### Calculated elastic constant C12, shear modulus and elastic constant C44 of crystals of space group P4/mmm that contain oxygen

SevenNet-l3i5 calculations in SevenNet give the elastic constant C12, shear modulus and elastic constant C44 of the 10 crystals of space group P4/mmm that contain oxygen listed here.

| crystal | C12 (GPa) | shear modulus (GPa) | C44 (GPa) |
|---|---|---|---|
| Nd2Ti2SeO5 | 133 | 40.7 | 10 |
| YCd4AsO4 | 72 | 28.7 | 21 |
| Mg2ZrHfO6 | 164 | 65.7 | 40 |
| CaFe2PbO6 | 73 | 57.3 | 59 |
| Sr2NbPO6 | 88 | 74.9 | 65 |
| Sr2CaHf3O9 | 77 | 91.5 | 68 |
| Sr3Ti2NbO9 | 95 | 83.9 | 74 |
| Ba3Hf2TaO9 | 91 | 87.3 | 75 |
| Ba2HfMnO6 | 93 | 94.9 | 91 |
| Ba2TiMnO6 | 92 | 93.3 | 101 |

A higher elastic constant C44 tends to go with a higher shear modulus. Exceptions exist. For YCd4AsO4, the elastic constant C44 is 21 GPa and the shear modulus 28.7 GPa, for Nd2Ti2SeO5 they are 10 GPa and 40.7 GPa, so the elastic constant C44 of YCd4AsO4 is higher while its shear modulus is lower.